**Band gaps for a set of crystals of space group P6_3mc**

This section reports the band gaps of 6 crystals of space group P6_3mc. The values were computed at the LDA level using PySCF 2.15.1. The structures were not relaxed at the level used here. They were relaxed beforehand with r2SCAN. The mean atomic mass requires no calculation of the crystal. It is fixed by the composition.

```
crystal  mean atomic mass (u)  band gap (eV)
LaAuGe                    136           0.00
AlB3N4                     14           4.98
KSnP                       63           0.71
ZnS                        49           1.90
SiC                        20           2.27
CsSnP                      94           0.51
```

The band gap ranges from 0.00 eV for LaAuGe to 4.98 eV for AlB3N4. There is no exception: the sequence by band gap runs exactly counter to the sequence by mean atomic mass.